The table below lists the density, electron–phonon coupling constant and phonon-limited resistivity at 300 K of 8 crystals of space group Cmcm. All values were calculated with PBEsol in the unnamed plane-wave code.

| crystal | density (g/cm³) | electron–phonon coupling λ | resistivity from phonons at 300 K (μΩ cm) |
|---|---|---|---|
| WB | 15.7 | 0.673 | 13 |
| Ta3Mo | 15.6 | 0.640 | 14 |
| TiNi | 6.7 | 0.233 | 34 |
| YGe | 6.1 | 0.269 | 25 |
| TiB | 4.7 | 0.271 | 14 |
| YSi | 4.6 | 0.247 | 23 |
| CaGe | 3.9 | 0.290 | 33 |
| SrSi | 3.6 | 0.220 | 38 |

Broadly speaking, the phonon-limited resistivity at 300 K decreases as the density increases in this set, so that a higher density generally means a lower phonon-limited resistivity at 300 K. Not every crystal fits this picture. For TiNi the density is 6.7 g/cm³, which is higher than the 4.6 g/cm³ of YSi, but for YSi the phonon-limited resistivity at 300 K is 23 μΩ cm, and that of TiNi, 34 μΩ cm, is higher.